**Survey of maximum atomic spin moment and outward shift of the neighbours across point defects in crystals that contain cobalt**

This table gives the maximum atomic spin moment and outward shift of the neighbours of 9 point defects in crystals that contain cobalt. The values are results of calculations with PBEsol in the unnamed code.

```
crystal     crystal structure                                                                                      defect  max. spin moment of an atom (μB)  mean outward shift of neighbours (Å)
LiCoO2                   R-3m                                                                Co vacancy, cell of 27 atoms                             0.341                                  0.18
HfCoNiSi2               I-4m2                                                         Si-on-Co antisite, cell of 25 atoms                             0.180                                  0.14
CoNiSi2                Pmn2_1  Ni-on-Si antisite (site 1 of 2), −1.5% biaxial strain in the (100) plane, cell of 32 atoms                             0.492                                  0.03
Co2AuSn                  Pmmm                  Sn-on-Au antisite, +1% biaxial strain in the (100) plane, cell of 32 atoms                             0.539                                  0.00
Co3NiB2                  Cmmm                                           Ni-on-Co antisite (site 3 of 3), cell of 36 atoms                             1.042                                  0.00
TaCo3Ni3Mo               Amm2                                                         Co-on-Mo antisite, cell of 32 atoms                             1.876                                 -0.02
MgTiCo6C2              P4/mmm                                                                 C vacancy, cell of 39 atoms                             0.474                                 -0.06
Fe4Co3Rh               P4/mmm                                                  Co vacancy (site 3 of 3), cell of 31 atoms                             2.864                                 -0.07
TaCo3              Cu3Au type                                                                Ta vacancy, cell of 31 atoms                             1.065                                 -0.10
```

At the top of the range lies the Co vacancy in LiCoO2, with an outward shift of the neighbours of 0.18 Å. At the bottom lies the Ta vacancy in TaCo3, with -0.10 Å. An inverse trend is visible. Crystals with a larger maximum atomic spin moment mostly show a smaller outward shift of the neighbours. The Ni-on-Co antisite in Co3NiB2 is an exception. Its maximum atomic spin moment is larger than that of the C vacancy in MgTiCo6C2 (1.042 μB against 0.474 μB). Yet its outward shift of the neighbours, 0.00 Å, is larger than that of the C vacancy in MgTiCo6C2, -0.06 Å.